I computed the density and volume per atom of 8 crystals of four elements at the PET-OMat-S level with UPET, and the table below summarizes the values. Unlike the other columns, the mean atomic mass was not calculated but obtained from the formula.

```
crystal              density (g/cm³)  volume per atom (Å³)  mean atomic mass (u)
SrCd2BiSb (P3m1)               6.548                  32.6                 128.6
InCuAgPd (P3m1)                9.449                  17.3                  98.2
Al4Co2NiAg (Pmmm)              6.301                  12.9                  49.0
Mn2Ir2SiSn (Pmn2_1)           11.465                  15.5                 106.9
Ni2IrRuSi8 (P4/mmm)            6.122                  14.4                  52.9
Al6CoCu2Ag (P3m1)              4.957                  15.3                  45.6
BaZr2PbO6 (P4/mmm)             6.926                  14.9                  62.3
YAl2InN4 (P3m1)                4.716                  13.8                  39.2
```

There is a general tendency for the mean atomic mass to be higher when the volume per atom is larger. This does not hold for Al6CoCu2Ag and Ni2IrRuSi8. Although the volume per atom of Al6CoCu2Ag is larger (15.3 Å³ compared with 14.4 Å³), its mean atomic mass of 45.6 u is lower than the 52.9 u of Ni2IrRuSi8.